The table lists the band gaps of 13 crystals that contain lead, calculated with PBEsol in FLEUR MaX-R8.1. Relaxation of the crystal structures had been done with r2SCAN before the present calculations. Mean atomic masses are given by the formula of each crystal and are not calculated results.

```
crystal     structure  band gap (eV)  mean atomic mass (u)
Mg4PbAs2P2     P4/mmm           0.00                    57
Sr2SnPbO6        I4/m           0.89                    60
BaPbO3           Imma           0.23                    79
BaHf2PbO6      P4/mmm           3.42                    80
SnPbTeS        P4/mmm           0.00                   121
Pb6SeS5          C2/m           0.31                   124
In3Ru2Pb         Pmmm           0.00                   126
In3Ru2Pb         Fmmm           0.00                   126
HgPb2Se3         Immm           0.00                   142
PbSe        rock salt           0.28                   143
Pb5Te2Se3        R-3m           0.46                   153
Pb4Te3Se       P4/mmm           0.34                   161
GeSnPb4          P3m1           0.00                   170
```

Knowing the band gap of a crystal here says little about its mean atomic mass. A mean band gap of 1.51 eV is found for the 3 crystals that contain oxygen, compared with 0.14 eV for the rest.